Electron affinity, minimum direct gap and ionisation energy across a set of films with (111) faces

For 7 films with (111) faces, the table gives electron affinity, minimum direct gap and ionisation energy as calculated with WC in Quantum ESPRESSO.

| crystal | film | electron affinity (eV) | minimum direct gap (eV) | ionisation energy (eV) |
|---|---|---|---|---|
| Si3F(111) | 9 Å, H-capped, F at the surface | 5.798 | 1.267 | 6.57 |
| Si3Br(111) | 9 Å, H-capped, Br at the surface | 4.521 | 1.408 | 5.28 |
| Si3Cl(111) | 9 Å, H-capped, Cl at the surface | 4.836 | 1.443 | 5.65 |
| Si3H(111) | 9 Å, H-capped, H at the surface | 3.789 | 1.734 | 4.80 |
| SrH2(111) | 10 Å, H at the surface | 2.515 | 2.809 | 3.95 |
| Sr3H4Br2(111) | 10 Å, Br at the surface | 4.619 | 3.142 | 6.48 |
| Sr3H4Cl2(111) | 10 Å, Cl at the surface | 4.306 | 3.210 | 6.23 |

Crystals with a higher ionisation energy mostly have a larger electron affinity as well, though not without exceptions. Sr3H4Br2(111) runs against this: its ionisation energy is higher than that of Si3Cl(111) (6.48 eV against 5.65 eV), yet its electron affinity, 4.619 eV, is smaller than the 4.836 eV of Si3Cl(111). For the 4 crystals that contain hydrogen, the mean electron affinity comes to 3.807 eV. The other crystals give a mean of 5.052 eV.